Given below are c-axis lattice thermal conductivity at 300 K, volume per atom, maximum zone-centre phonon frequency without LO shift and formation energy of 6 crystals that contain indium, as calculated with r2SCAN using the unnamed code.

<table>
<tr><th>crystal</th><th>c-axis lattice thermal conductivity at 300 K (W/(m K))</th><th>volume per atom (Å³)</th><th>max. phonon at Γ, no LO shift (cm⁻¹)</th><th>formation energy (eV/atom)</th></tr>
<tr><td>Al2In3As5 (I-4m2)</td><td>10.14</td><td>26.10</td><td>363</td><td>-0.47</td></tr>
<tr><td>In2BiAs (I-42d)</td><td>5.28</td><td>33.13</td><td>206</td><td>-0.22</td></tr>
<tr><td>GaIn6Sb7 (R3m)</td><td>9.85</td><td>34.33</td><td>205</td><td>-0.23</td></tr>
<tr><td>AlGaIn2P4 (R3m)</td><td>27.31</td><td>23.00</td><td>444</td><td>-0.47</td></tr>
<tr><td>In5As3P2 (R3m)</td><td>26.26</td><td>27.37</td><td>325</td><td>-0.38</td></tr>
<tr><td>InN (wurtzite)</td><td>144.25</td><td>15.60</td><td>574</td><td>-0.10</td></tr>
</table>

The largest volume per atom is found for GaIn6Sb7 (34.33 Å³), the smallest for InN (15.60 Å³). Sorted by maximum zone-centre phonon frequency without LO shift, the crystals stand in exactly the reverse order of that by volume per atom, without exception.